Calculations with r2SCAN in the unnamed code yield the distance to the site's neighbours, change in volume per atom, density of states near the Fermi level and substitution energy of 11 cadmium-doped crystals, which the table collects.

```
crystal,crystal structure,defect,mean distance to neighbours (Å),change in volume (%),DOS within 0.4 eV of the Fermi level (states/eV per atom),substitution energy (eV)
Al7Si,P4/mmm,"Cd-doped, cell of 64 atoms",2.869,0.885,0.377,0.12
AlFeCo2,Heusler,"Cd-doped, cell of 32 atoms",2.535,1.874,0.473,2.92
GaInTe2,R-3m,"Cd-doped, cell of 52 atoms",3.036,-0.248,0.379,-0.08
Pd5GeSn,P4/mmm,"Cd-doped, cell of 28 atoms",2.851,-0.040,0.236,0.58
Al5Ni3,C2/m,"Cd-doped, cell of 32 atoms",2.716,1.462,0.380,1.28
LaAg2,Imma,"Cd-doped, cell of 24 atoms",3.179,0.633,0.754,-0.14
Ga4SbAs2N,Pmm2,"Cd-doped, cell of 32 atoms",2.435,0.921,0.067,-0.21
CaYMg4,F-43m,"Cd-doped, cell of 24 atoms",3.014,-1.055,0.691,-0.51
TiAu,P4/nmm,"Cd-doped, cell of 32 atoms",3.006,0.427,0.527,0.78
AlCu,C2/m,"Cd-doped, cell of 30 atoms",2.792,1.334,0.190,0.63
LiMg7,P-6m2,"Cd-doped, +0.5% biaxial strain in the (0001) plane, cell of 24 atoms",3.143,-0.442,0.339,-0.21
```

A larger distance to the site's neighbours is, for the most part, accompanied by a smaller change in volume per atom. The tendency does not hold for Cd-doped LaAg2 and Cd-doped CaYMg4. Although Cd-doped LaAg2 has a larger distance to the site's neighbours (3.179 Å, compared with 3.014 Å), its change in volume per atom is larger: 0.633 % against -1.055 %. Similar distances to the site's neighbours, 3.014 Å and 3.006 Å, go with clearly different changes in volume per atom in Cd-doped CaYMg4 and Cd-doped TiAu: -1.055 % and 0.427 %.

The defects are neutral, and their energies refer to atoms exchanged with the pure elements.